All values in the table were calculated with r2SCAN+D3(BJ) in VASP 6.6.1 and give the gap between filled and empty levels, defect formation energy, maximum shift of a host atom and outward shift of the neighbours of 9 point defects in crystals that contain zirconium.

```
crystal,crystal structure,defect,gap between filled and empty levels (eV),defect formation energy (eV),max. shift of a host atom (Å),mean outward shift of neighbours (Å)
Zr2HfS6,P-3m1,"Hf-on-Zr antisite, cell of 36 atoms",1.2,-0.1,0.02,-0.022
Zr2Se3S,Cm,"Se-on-S antisite, cell of 36 atoms",0.7,0.4,0.03,0.029
ZrHf2Se3S3,P3m1,"Zr-on-Hf antisite (site 1 of 2), cell of 36 atoms",0.9,0.0,0.03,0.022
ZrSeS,C2/m,"S-on-Se antisite, cell of 36 atoms",0.9,-0.4,0.03,-0.029
ZrSnSeS3,P3m1,"Se-on-Sn antisite, cell of 24 atoms",1.0,2.2,0.05,-0.012
ZrIN,R-3m,"N vacancy, cell of 23 atoms",0.0,3.5,0.08,0.054
ZrSnSe4,P-3m1,"Sn vacancy, cell of 23 atoms",0.5,3.2,0.96,-0.036
ZrO2,CdI2 type,"Zr vacancy, cell of 26 atoms",0.0,4.6,1.00,0.397
ZrSe2,CdI2 type,"Zr vacancy, cell of 26 atoms",0.8,6.8,1.05,0.081
```

The maximum shift of a host atom is largest for the Zr vacancy in ZrSe2 (1.05 Å) and smallest for the Hf-on-Zr antisite in Zr2HfS6 (0.02 Å). The crystals with a higher defect formation energy mostly also have a larger maximum shift of a host atom. Against this tendency, the Hf-on-Zr antisite in Zr2HfS6 has a higher defect formation energy than the S-on-Se antisite in ZrSeS (-0.1 eV and -0.4 eV) and still a smaller maximum shift of a host atom (0.02 Å and 0.03 Å).

The defects considered are neutral, and the pure elements serve as the reservoirs for exchanged atoms.